**Films with (001) faces: density of states near the Fermi level and work function**

For each of 10 films with (001) faces, the table gives the density of states near the Fermi level and work function as calculated with r2SCAN in VASP. All crystal structures were relaxed beforehand with PBEsol.

```
crystal          crystal structure                    film  DOS within 0.2 eV of the Fermi level (states/eV per atom)  work function (eV)
CoNiSiGe(001)               P2_1/m                  17.5 Å                                                      0.400               4.610
Li4RhH4(001)                  I4/m                   4.0 Å                                                      0.234               3.015
Ta2VC3(001)                   Immm                  18.5 Å                                                      0.491               4.001
NiSi(001)                     Pmmn                   4.7 Å                                                      0.348               4.475
Hf3Ta2Si10(001)                  –  9 Å, Ta at the surface                                                      0.309               4.482
HfSi(001)                     Pnma                  13.0 Å                                                      0.565               4.089
AuO2(001)                 I4_1/amd                  11.8 Å                                                      0.703               6.645
Ti(001)                        fcc                   4.1 Å                                                      1.218               4.061
HfN(001)                 rock salt                   9.0 Å                                                      0.426               2.133
Al4Cu(001)                    Immm                  14.0 Å                                                      0.405               3.998
```

In this table the work function and the density of states near the Fermi level show no clear relation. Although their work functions are almost equal, at 4.061 eV and 3.998 eV, Ti(001) and Al4Cu(001) differ clearly in density of states near the Fermi level: 1.218 states/eV per atom against 0.405 states/eV per atom.